Here are 13 point defects in crystals that contain silicon. For each one we give the defect formation energy and maximum gap near the Fermi level, calculated with r2SCAN in GPAW.

```
crystal    crystal structure                                               defect  defect formation energy (eV)  max. gap near the Fermi level (eV)
SiO2                P4_2/mnm                         Si vacancy, cell of 23 atoms                        14.875                                 6.4
K3SiF7                P4/mbm            F vacancy (3-fold site), cell of 43 atoms                         6.490                                 3.7
Zr3SiO8                P-43m                         Zr vacancy, cell of 47 atoms                        16.732                                 3.1
Zr2SiGeO8                I-4           O vacancy (next to 1 Si), cell of 23 atoms                         6.181                                 2.4
SiGeO4                C222_1                         Si vacancy, cell of 23 atoms                        15.331                                 2.3
SiC                 wurtzite                         Si vacancy, cell of 35 atoms                         7.258                                 1.3
TiSiC2                  P3m1     C-on-Si antisite (site 1 of 2), cell of 32 atoms                         4.964                                 1.2
HfSiC2                  P3m1    Si-on-Hf antisite (site 2 of 3), cell of 36 atoms                         0.605                                 1.2
SiGe             zinc blende                  Si-on-Ge antisite, cell of 54 atoms                        -0.112                                 0.8
Si5Ge                     Cm   Ge-on-Si antisite (site 5 of 10), cell of 36 atoms                         0.182                                 0.6
SiS                        –                   S vacancy, sheet, cell of 47 atoms                         1.305                                 0.5
Si7Sn                  P-43m                  Si-on-Sn antisite, cell of 64 atoms                        -0.713                                 0.5
SiGe4SnN8               C2/m  N vacancy (next to 3 Ge and 1 Si), cell of 27 atoms                         2.960                                 0.3
```

The Si vacancy in SiO2 has the largest maximum gap near the Fermi level in the table, at 6.4 eV. The N vacancy in SiGe4SnN8 has the smallest maximum gap near the Fermi level, at 0.3 eV. In most cases a larger maximum gap near the Fermi level goes with a higher defect formation energy. The tendency does not always hold. For the Si-on-Ge antisite in SiGe the maximum gap near the Fermi level is 0.8 eV, for the N vacancy in SiGe4SnN8 it is 0.3 eV. The defect formation energy of the Si-on-Ge antisite in SiGe is -0.112 eV, which is lower than the 2.960 eV of the N vacancy in SiGe4SnN8. The same happens with the F vacancy in K3SiF7 and the Si vacancy in SiGeO4. The F vacancy in K3SiF7 has a larger maximum gap near the Fermi level than the Si vacancy in SiGeO4 (3.7 eV vs. 2.3 eV). But the defect formation energy of the F vacancy in K3SiF7 is lower: 6.490 eV vs. 15.331 eV. The 4 crystals that contain oxygen have a mean maximum gap near the Fermi level of 3.5 eV. For the others the mean is 1.1 eV.

All defects here are neutral, and their energies refer to atoms exchanged with the pure elements.